Density of states near the Fermi level and Fermi velocity of crystals of three elements

The table gives the density of states near the Fermi level and Fermi velocity calculated for 7 crystals of three elements. The calculations were performed with the unnamed plane-wave code at the HISS+SOC level. The mean atomic mass is included for reference and is derived from the chemical formula rather than from the calculations.

```json
[
  {"crystal": "NbVN2 (P3m1)", "DOS within 0.2 eV of the Fermi level (states/eV per atom)": 0.157, "mean Fermi velocity (×10⁵ m/s)": 5.6, "mean atomic mass (u)": 42.97},
  {"crystal": "WMoN2 (P3m1)", "DOS within 0.2 eV of the Fermi level (states/eV per atom)": 0.409, "mean Fermi velocity (×10⁵ m/s)": 3.9, "mean atomic mass (u)": 76.95},
  {"crystal": "NbGaN2 (P3m1)", "DOS within 0.2 eV of the Fermi level (states/eV per atom)": 0.325, "mean Fermi velocity (×10⁵ m/s)": 4.2, "mean atomic mass (u)": 47.66},
  {"crystal": "NbAlN2 (P3m1)", "DOS within 0.2 eV of the Fermi level (states/eV per atom)": 0.372, "mean Fermi velocity (×10⁵ m/s)": 3.1, "mean atomic mass (u)": 36.98},
  {"crystal": "AlWN2 (P3m1)", "DOS within 0.2 eV of the Fermi level (states/eV per atom)": 0.447, "mean Fermi velocity (×10⁵ m/s)": 2.7, "mean atomic mass (u)": 59.71},
  {"crystal": "TaWN2 (P3m1)", "DOS within 0.2 eV of the Fermi level (states/eV per atom)": 0.570, "mean Fermi velocity (×10⁵ m/s)": 2.9, "mean atomic mass (u)": 98.20},
  {"crystal": "PdRuO2 (R-3m)", "DOS within 0.2 eV of the Fermi level (states/eV per atom)": 0.691, "mean Fermi velocity (×10⁵ m/s)": 2.5, "mean atomic mass (u)": 59.87}
]
```

Crystals with a higher density of states near the Fermi level tend to have a lower Fermi velocity. This tendency does not hold for WMoN2 and NbAlN2. Although WMoN2 has the higher density of states near the Fermi level of the two (0.409 states/eV per atom against 0.372 states/eV per atom), its Fermi velocity, 3.9 ×10⁵ m/s, is higher than that of NbAlN2, 3.1 ×10⁵ m/s. Among the crystals considered, NbVN2 has the highest Fermi velocity, at 5.6 ×10⁵ m/s, while the lowest Fermi velocity, 2.5 ×10⁵ m/s, is obtained for PdRuO2.